This section looks at 9 crystals that contain cobalt. For each of them, the formation energy, transverse speed of sound and Young's modulus were calculated with PBEsol, using the unnamed plane-wave code.

| crystal | structure | formation energy (eV/atom) | transverse speed of sound (km/s) | Young's modulus (GPa) |
|---|---|---|---|---|
| CaCoNiGe2 | I-4m2 | -0.538 | 2.882 | 134.54 |
| Al6Co3PtRu2 | P4/mmm | -0.675 | 3.524 | 260.44 |
| Co2Ni4Pt3 | C2/m | -0.072 | 2.754 | 283.76 |
| LiCoIrSi | F-43m | -0.580 | 3.316 | 302.36 |
| TiAlCoCu | P4mm | -0.373 | 3.320 | 186.55 |
| GaFeCo2 | Heusler | -0.240 | 3.307 | 257.08 |
| Ti4Co4SbAs3 | P-43m | -0.833 | 3.569 | 235.51 |
| FeCo2Ge | Heusler | -0.184 | 2.784 | 189.64 |
| Al4Co2CuRu | I4/mmm | -0.545 | 3.929 | 260.33 |

The highest formation energy is found for Co2Ni4Pt3 and the lowest for Ti4Co4SbAs3, with values of -0.072 eV/atom and -0.833 eV/atom. Crystals with a higher formation energy mostly have a lower transverse speed of sound, although this is a tendency and not a strict rule. An exception is Al4Co2CuRu: its formation energy is higher than that of Al6Co3PtRu2 (-0.545 eV/atom against -0.675 eV/atom), yet its transverse speed of sound is higher (3.929 km/s against 3.524 km/s). CaCoNiGe2 and Al4Co2CuRu are almost equal in formation energy, at -0.538 eV/atom and -0.545 eV/atom, yet they differ clearly in transverse speed of sound, which is 2.882 km/s for CaCoNiGe2 and 3.929 km/s for Al4Co2CuRu.